Crystals that contain tungsten: mean nearest-neighbour distance and minimum direct gap

Calculated with r2SCAN+D3(BJ) in the unnamed code, the mean nearest-neighbour distance and minimum direct gap of 18 crystals that contain tungsten are summarized in the following table. Unlike the other columns, the mean atomic mass is obtained from the formula rather than from the calculations.

| crystal | structure | mean atomic mass (u) | mean nearest-neighbour distance (Å) | minimum direct gap (eV) |
|---|---|---|---|---|
| WMoTe4 | Cm | 131.7 | 2.718 | 1.14 |
| WO2 | R3m | 71.9 | 2.033 | 1.76 |
| HfW2O8 | P-3m1 | 61.3 | 1.791 | 4.30 |
| WMoSeS3 | Pm | 75.8 | 2.421 | 1.64 |
| TiWO5 | I4mm | 44.5 | 1.840 | 1.09 |
| GaCuW2O8 | P2 | 52.4 | 1.876 | 0.71 |
| WS2 | P6_3/mmc | 82.7 | 2.404 | 1.90 |
| W2Se3S | P-3m1 | 106.1 | 2.489 | 0.97 |
| W2Mo3Se7S3 | Cm | 87.0 | 2.465 | 1.62 |
| WMo3Se6S2 | Cm | 84.1 | 2.464 | 1.43 |
| WSeS | C2/m | 98.3 | 2.442 | 1.65 |
| WTeSe | Pnma | 130.1 | 2.591 | 1.19 |
| WSeS | R3m | 98.3 | 2.448 | 1.83 |
| W2Te3Se | P-3m1 | 138.2 | 2.661 | 0.54 |
| Cu2WS4 | P-42m | 62.7 | 2.251 | 1.90 |
| W4Te3Se5 | Pm | 126.1 | 2.576 | 1.10 |
| W2Te3Se | P3m1 | 138.2 | 2.661 | 0.91 |
| W2TeS3 | Pmn2_1 | 98.6 | 2.454 | 1.42 |

Crystals with a higher mean atomic mass tend to have a larger mean nearest-neighbour distance as well. Exceptions do occur. WSeS (C2/m) has a higher mean atomic mass than WMo3Se6S2 (98.3 u against 84.1 u), yet its mean nearest-neighbour distance is smaller (2.442 Å against 2.464 Å). WMoTe4 shows the largest mean nearest-neighbour distance in the set, 2.718 Å, and HfW2O8 the smallest, 1.791 Å.